## Calculated band gaps of crystals that contain niobium

For 8 crystals that contain niobium, the band gaps were calculated with mBJ using VASP 6.6.1. The results are given below. Structural relaxation preceded these calculations and was carried out with PBEsol. Unlike the other columns, the mean atomic mass follows directly from the formula.

| crystal | mean atomic mass (u) | band gap (eV) |
|---|---|---|
| Na2NbBiO6 (R3) | 44.4 | 2.60 |
| Li2NbPO6 (R3) | 23.4 | 4.38 |
| TaNbAg2O6 (R3) | 58.6 | 1.83 |
| Li2NbSbO6 (R3) | 32.5 | 4.25 |
| NaNb2AgO6 (R3) | 41.3 | 1.96 |
| Li2NbAsO6 (R3) | 27.8 | 4.18 |
| LiNbO3 (R3c) | 29.6 | 4.19 |
| NaNbO3 (P4/mbm) | 32.8 | 2.63 |

Across the table, the mean atomic mass generally falls as the band gap rises. The tendency does not hold for Li2NbSbO6 and Li2NbAsO6. The band gap of Li2NbSbO6 is larger, 4.25 eV against 4.18 eV, but its mean atomic mass, 32.5 u, is higher than that of Li2NbAsO6, 27.8 u. The mean band gap is 4.25 eV among the 4 crystals that contain lithium and 2.25 eV among the others. Moving down the group in the series Li2NbPO6 4.38 eV, Li2NbAsO6 4.18 eV, Li2NbSbO6 4.25 eV, the band gap changes direction along the way. Some of these crystals exist only on paper, and calculations of this type do not tell whether all of them can be made.